**Table of minimum direct gaps for crystals of space group P6_3/mmc**

Below are the minimum direct gaps of 8 crystals of space group P6_3/mmc. They were calculated with G0W0@PBEsol. The program was VASP. The structures used here were not relaxed with the same method. Their relaxation had been done with r2SCAN. Mean atomic mass comes directly from the formula. The calculations do not produce it.

| crystal | minimum direct gap (eV) | mean atomic mass (u) |
|---|---|---|
| C | 7.003 | 12.0 |
| YAlO3 | 5.952 | 32.8 |
| Li3P | 2.943 | 12.9 |
| NaS | 2.811 | 27.5 |
| Li3Sb | 2.534 | 35.6 |
| AlBiO3 | 2.516 | 56.8 |
| Si | 1.851 | 28.1 |
| K3Sb | 0.750 | 59.8 |

Where the mean atomic mass is higher, the minimum direct gap is usually smaller. YAlO3 and NaS form an exception. YAlO3 has the higher mean atomic mass of the two, with 32.8 u against 27.5 u. Its minimum direct gap, however, is larger, with 5.952 eV against 2.811 eV. The minimum direct gap ranges from 0.750 eV for K3Sb to 7.003 eV for C.